Calculated band gap and effective electron mass for crystals that contain tin

The table below gives the band gap and effective electron mass of 6 crystals that contain tin, calculated with PBE+D3 in VASP. These calculations start from structures that had already been relaxed with PBEsol. Unlike the other columns, the mean atomic mass is taken from the formula, not calculated.

| crystal | mean atomic mass (u) | band gap (eV) | electron mass (mₑ) |
|---|---|---|---|
| SnPI (Cm) | 92 | 0.467 | 0.23 |
| Cs4SnPbCl12 (P4/mmm) | 71 | 1.658 | 0.69 |
| Cs2SnCl6 (Fm-3m) | 66 | 2.684 | 0.56 |
| Ge3SnO8 (Cmmm) | 39 | 1.220 | 0.21 |
| Si2GeSnO8 (C2) | 31 | 3.451 | 0.61 |
| Si3SnO8 (C2) | 28 | 3.582 | 0.75 |

The largest effective electron mass in the table belongs to Si3SnO8, at 0.75 mₑ, and the smallest to Ge3SnO8, at 0.21 mₑ. In most cases, a crystal whose band gap is larger also has a larger effective electron mass. Compare Cs2SnCl6 with Cs4SnPbCl12: the band gap is 2.684 eV for Cs2SnCl6 and 1.658 eV for Cs4SnPbCl12, so Cs2SnCl6 has the larger band gap. Its effective electron mass, however, is smaller, 0.56 mₑ against 0.69 mₑ.